For 8 crystals of space group R3m, the minimum direct gap and effective electron mass were calculated with r2SCAN+rVV10, using the unnamed plane-wave code, and are collected in the table below. The structures used here come from an earlier relaxation with r2SCAN. Note on the mass column: these values follow from the formulas and are not calculated results.

```
crystal      mean atomic mass (u)  minimum direct gap (eV)  electron mass (mₑ)
SiC                            20                      3.5               0.468
Al5As2P2N                      36                      0.4               0.194
AlGa4N5                        38                      2.5               0.198
AlGa4P5                        46                      2.2               0.352
AlGa4As5                       68                      1.1               0.065
Zn2Cd2HgS5                     72                      1.0               0.139
Al2GaIn2As5                    73                      0.6               0.063
AlGa4Sb5                       91                      0.5               0.035
```

Crystals with a larger effective electron mass tend to have a lower mean atomic mass, though not without exception. An exception can be seen in AlGa4P5 and Al5As2P2N. With an effective electron mass of 0.352 mₑ against 0.194 mₑ, AlGa4P5 has the larger effective electron mass, and still its mean atomic mass is higher: 46 u against 36 u for Al5As2P2N.